Below are the change in volume per atom, distance to the site's neighbours and maximum gap near the Fermi level of 16 point defects in crystals that contain tellurium, as calculated using rev-vdW-DF2 in VASP.

```
crystal      crystal structure                                                             defect  change in volume (%)  mean distance to neighbours (Å)  max. gap near the Fermi level (eV)
W2Te3S                    P3m1                                          I-doped, cell of 24 atoms                   3.2                            2.790                                0.45
GeBi3SbTe7                P3m1                                                           4.76% As                  −2.1                            2.859                                0.24
W2TeS3                    P3m1                                         Cl-doped, cell of 24 atoms                   0.4                            2.550                                0.33
GeBi2Sb2Te7              P-3m1                                         Cl-doped, cell of 36 atoms                   0.0                            3.004                                0.27
WMo3Te4Se4               P-6m2                                                           8.33% Bi                   0.6                            2.847                                0.49
Bi3SbTe6                   R3m                                                           16.7% As                  −5.7                            2.876                                0.28
Mo2TeSeS2                 P3m1                                         Bi-doped, cell of 24 atoms                   1.2                            2.864                                0.37
SnSb2Te2Se2                R3m                                         Bi-doped, cell of 28 atoms                  −0.5                            3.014                                0.24
SnPbTe2                   Amm2                                         Al-doped, cell of 24 atoms                  −1.2                            2.827                                0.30
BiSb3Te5Se                 R3m                                         Ti-doped, cell of 30 atoms                  −1.5                            2.852                                0.24
WTe2                  P6_3/mmc                                                            6.25% P                  −2.1                            2.412                                0.32
MoTe2                 P6_3/mmc  W-doped, +1% biaxial strain in the (0001) plane, cell of 24 atoms                   0.0                            2.741                                0.67
Sb2Te2S                    R3m                 7.14% Bi, +1.2% biaxial strain in the (0001) plane                   0.3                            3.165                                0.41
Ge2BiSbTe5                 R3m                                                           12.5% Cu                  −1.0                            2.551                                0.31
WTeSe                    P-6m2                                                           12.5% Ta                   1.1                            2.777                                0.38
GeSb2Te3Se                  Pm                                          I-doped, cell of 28 atoms                   2.5                            3.044                                0.33
```

Averaged over the 3 crystals that contain molybdenum, the maximum gap near the Fermi level is 0.51 eV. For the others the mean is 0.32 eV. The data suggest that the maximum gap near the Fermi level is generally larger for crystals with a larger change in volume per atom. Compare I-doped GeSb2Te3Se with W-doped MoTe2: change in volume per atom 2.5 % against 0.0 %, maximum gap near the Fermi level 0.33 eV against 0.67 eV. Here the larger change in volume per atom comes with a smaller maximum gap near the Fermi level, contrary to the tendency.